# Band gap, Poisson's ratio, Young's modulus and maximum zone-centre phonon frequency without LO shift of crystals of two elements

This table covers 7 crystals of two elements. For each, it gives the band gap, Poisson's ratio, Young's modulus and maximum zone-centre phonon frequency without LO shift, calculated with PBE+D3(BJ) in the unnamed code.

| crystal | structure | band gap (eV) | Poisson's ratio | Young's modulus (GPa) | max. phonon at Γ, no LO shift (cm⁻¹) |
|---|---|---|---|---|---|
| TaF5 | I4/m | 5.15 | 0.200 | 38.4 | 696 |
| AsF5 | I4/m | 3.93 | 0.238 | 25.3 | 728 |
| HgSe | P3_221 | 0.64 | 0.281 | 37.5 | 209 |
| PtSn2 | P-3m1 | 0.00 | 0.359 | 58.6 | 164 |
| AgRu3 | Cu3Au type | 0.00 | 0.294 | 308.8 | 229 |
| Bi2Te3 | R-3m | 0.26 | 0.246 | 57.4 | 141 |
| PdRu3 | Cu3Au type | 0.00 | 0.254 | 436.1 | 221 |

Poisson's ratio and band gap mostly run in opposite directions. A higher Poisson's ratio usually comes with a smaller band gap. HgSe and Bi2Te3 go against this trend. The Poisson's ratio of HgSe is higher (0.281 against 0.246). Yet its band gap is larger: 0.64 eV against 0.26 eV. The highest Poisson's ratio in the table belongs to PtSn2 (0.359). The lowest Poisson's ratio belongs to TaF5 (0.200).